The table lists 12 crystals of space group I4/mmm with their density of states near the Fermi level and net spin moment per atom. We calculated these values with WC, using SIESTA 5.4.2. The crystal structures were relaxed beforehand with PBEsol. We list the mean atomic mass for reference. It derives from the formula, not from the calculations.

```
crystal	DOS within 0.2 eV of the Fermi level (states/eV per atom)	mean atomic mass (u)	net moment per atom (μB)
BaCrSb2	0.7	108.21	0.000
LaCo2As2	0.5	81.32	0.338
BaCo2As2	0.9	81.01	0.142
MnGaNi2	0.4	60.51	1.017
CoNi3	1.3	58.75	0.899
FeNi2	0.8	57.74	1.285
SrCo2P2	0.7	53.49	0.127
Sr2RuS2O2	0.5	53.20	0.265
AlFe7	1.0	52.24	1.882
Sr2MnS4	0.4	51.20	0.456
Sr2VO4	0.3	41.45	0.118
Al3Fe2	0.8	38.53	0.073
```

The density of states near the Fermi level and the net spin moment per atom show no clear relation in this table.